**Crystals that contain vanadium and their calculated volume per atom and formation energy**

This table reports calculated volume per atom and formation energy for 9 crystals that contain vanadium. The calculations were made with PBEsol in VASP. Unlike the other columns, the mean atomic mass was not calculated but derived from the formula of each crystal.

```
crystal	structure	volume per atom (Å³)	formation energy (eV/atom)	mean atomic mass (u)
Ba2VSiO6	P4/mmm	11.38	-2.77	44.97
HfTi3V2N6	Pmm2	9.43	-1.68	42.33
Ta3Nb3V2N8	P3m1	10.13	-1.33	64.72
V2WCN2	Pm	9.82	-0.69	54.29
ZrHfV2W2	Pmma	16.88	-0.10	123.21
NbV3	Fm-3m	14.13	0.05	61.43
VCu8	I4/mmm	11.72	0.12	62.15
V3Mn3SnPb	P-6m2	14.44	0.12	80.44
ScVCd	I4mm	18.05	0.13	69.44
```

Where one crystal has a higher mean atomic mass than another, its volume per atom is in most cases larger too. The tendency does not hold for Ta3Nb3V2N8 and NbV3. The mean atomic mass is 64.72 u for Ta3Nb3V2N8 and 61.43 u for NbV3, so it is higher for Ta3Nb3V2N8, whereas the volume per atom of Ta3Nb3V2N8 (10.13 Å³) is smaller than that of NbV3 (14.13 Å³). Crystals that contain nitrogen, of which there are 3, average 9.79 Å³ in volume per atom, while the others average 14.43 Å³.